# Results for crystals that contain aluminium: band gaps

For 11 crystals that contain aluminium, band gaps were calculated with r2SCAN+rVV10 in VASP 6.6.1. The table sums up what came out. Before these calculations, the structures were relaxed with a different method, PBEsol. Keep in mind that the mean atomic mass is taken from the formula rather than calculated.

```
crystal            band gap (eV)  mean atomic mass (u)
Al3InO6 (Cm)                4.03                  29.2
Al3SbAs2 (Imm2)             1.31                  58.8
AlCu7 (R-3m)                0.00                  59.0
AlInO3 (C2/m)               3.19                  38.0
YAlO3 (R-3c)                5.71                  32.8
Al4FeHgS8 (F-43m)           0.00                  44.3
ScAlGaN3 (P3m1)             1.77                  30.6
AlInAsP (P3m1)              1.72                  61.9
ScAlO3 (R32)                5.01                  24.0
AlIn4P5 (R3m)               1.43                  64.1
AlAg (Cmmm)                 0.00                  67.4
```

Sorting by band gap mostly sorts by mean atomic mass in reverse: crystals with a larger band gap generally show a lower mean atomic mass. Compare AlInAsP with Al4FeHgS8: AlInAsP has the larger band gap, 1.72 eV against 0.00 eV, and still its mean atomic mass is higher, 61.9 u against 44.3 u. YAlO3 and Al3InO6 do not follow the trend either. The band gap of YAlO3 is larger (5.71 eV versus 4.03 eV), while its mean atomic mass is higher (32.8 u versus 29.2 u for Al3InO6). The 4 crystals that contain oxygen have a mean band gap of 4.49 eV, against 0.89 eV for the rest. Calculations like these do not tell us whether every one of these crystals can actually be made, and some exist only on paper.